Crystals that contain platinum: maximum atomic spin moment, degree of spin polarisation near the Fermi level and density of states near the Fermi level

The table below holds 12 crystals that contain platinum. Its columns give the maximum atomic spin moment, degree of spin polarisation near the Fermi level and density of states near the Fermi level. The values come from calculations with revPBE in FLEUR MaX-R8.1. The atomic positions and cells had already been relaxed with PBEsol.

| crystal | max. spin moment of an atom (μB) | degree of spin polarisation (%) | DOS within 0.2 eV of the Fermi level (states/eV per atom) |
|---|---|---|---|
| FePtB2 (I-4m2) | 0.856 | 71 | 0.58 |
| FeNiPt2 (P4/mmm) | 3.183 | 54 | 0.79 |
| CoCuPt (P3m1) | 1.805 | 62 | 0.91 |
| Mn2Ni5Pt (P4/mmm) | 3.260 | 11 | 0.94 |
| MnCoCuPt (Pmmm) | 3.292 | 6 | 0.97 |
| Fe5Pt (P-3m1) | 2.787 | 43 | 1.03 |
| VPt3 (Cu3Au type) | 1.385 | 72 | 1.07 |
| FeNi6Pt (Pmm2) | 2.921 | 70 | 1.24 |
| FePt (CsCl type) | 3.030 | 80 | 1.29 |
| Co2Ni5Pt (P4/mmm) | 1.811 | 76 | 1.41 |
| Ni5Pt (P-3m1) | 0.716 | 77 | 1.57 |
| Ni6PdPt (Pmm2) | 0.753 | 80 | 1.80 |

The density of states near the Fermi level and the degree of spin polarisation near the Fermi level tend to go together. A higher density of states near the Fermi level mostly comes with a higher degree of spin polarisation near the Fermi level. An exception appears with MnCoCuPt and FePtB2. Of the two, MnCoCuPt has the higher density of states near the Fermi level: 0.97 states/eV per atom versus 0.58 states/eV per atom. Its degree of spin polarisation near the Fermi level, however, is lower: 6 % versus 71 %. Mn2Ni5Pt and FeNiPt2 give another counterexample. Here Mn2Ni5Pt has a higher density of states near the Fermi level than FeNiPt2, at 0.94 states/eV per atom versus 0.79 states/eV per atom. But the degree of spin polarisation near the Fermi level of Mn2Ni5Pt is lower, at 11 % versus 54 %.